## Comparing density of states near the Fermi level and work function among films with (100) faces that contain silicon

The following table gives calculated values for the density of states near the Fermi level and work function of 16 films with (100) faces that contain silicon. The calculations were carried out in VASP 6.6.1 with PBEsol. These calculations start from crystal structures that had been relaxed with PBE.

| crystal | crystal structure | film | DOS within 0.2 eV of the Fermi level (states/eV per atom) | work function (eV) |
|---|---|---|---|---|
| Pd2SiGe(100) | Pmma | 9.8 Å | 0.24 | 4.750 |
| NiRu2Si6(100) | Immm | 3.9 Å | 0.36 | 4.793 |
| Ta6SiC5(100) | – | 10 Å, Ta at the surface | 0.38 | 4.004 |
| Ta4Nb2SiC5(100) | – | 10 Å, Nb at the surface | 0.41 | 3.780 |
| CoAuSi2(100) | Pmn2_1 | 3.5 Å | 0.42 | 4.844 |
| NiSi(100) | Pnma | 13.0 Å | 0.45 | 4.922 |
| TaWSi2GeC(100) | – | 8 Å, C at the surface | 0.53 | 4.581 |
| ZrHfSi2(100) | – | 11 Å, Zr at the surface | 0.54 | 3.669 |
| TaWSi2GeSn(100) | – | 8 Å, Sn at the surface | 0.58 | 4.588 |
| ZrTiSi2(100) | Pmn2_1 | 7.5 Å | 0.60 | 3.791 |
| TaIrSi2(100) | Pmn2_1 | 6.2 Å | 0.64 | 4.692 |
| Co2SiGe(100) | C2/m | 11.6 Å | 0.68 | 4.528 |
| TiNbSi2(100) | Immm | 7.2 Å | 0.70 | 4.040 |
| LuRu2Si2(100) | I4/mmm | 8.3 Å | 0.70 | 4.551 |
| WSi2(100) | I4/mmm | 6.5 Å | 0.72 | 4.995 |
| WMoSi4(100) | C2/m | 3.9 Å | 1.15 | 4.508 |

We find no clear connection between work function and density of states near the Fermi level among these crystals. Averaged over the 3 crystals that contain carbon, the work function comes to 4.122 eV, compared with 4.513 eV for the others. A similar work function does not imply a similar density of states near the Fermi level, as LuRu2Si2(100) (4.551 eV, 0.70 states/eV per atom) and WMoSi4(100) (4.508 eV, 1.15 states/eV per atom) show.